Mean nearest-neighbour distance and formation energy for a set of crystals that contain selenium

In VASP 6.6.1, we ran r2SCAN+rVV10 calculations on 8 crystals that contain selenium. The table holds the resulting mean nearest-neighbour distance and formation energy. The mean atomic mass follows from the formula of each crystal, so it is not a calculated result.

```
crystal             mean nearest-neighbour distance (Å)  formation energy (eV/atom)  mean atomic mass (u)
Al2SeO2 (I4/mmm)                                   2.12                       −2.08                  33.0
Se2C (rutile)                                      1.69                        0.70                  56.7
InGe2SbSe5 (P3m1)                                  2.71                       −0.33                  86.3
Sb4Te3Se3 (P2/m)                                   2.87                       −0.19                 110.7
HfGeSe (P4/nmm)                                    2.73                       −1.08                 110.0
HfPdSe4 (P2/m)                                     2.57                       −0.86                 100.1
TaMo2Te4Se2 (P3m1)                                 2.68                       −0.50                 115.7
Ga3BiTe2Se4 (Cm)                                   2.53                       −0.43                  98.9
```

The formation energy ranges from −2.08 eV/atom for Al2SeO2 to 0.70 eV/atom for Se2C. For these crystals, knowing the mean atomic mass tells you little about the formation energy.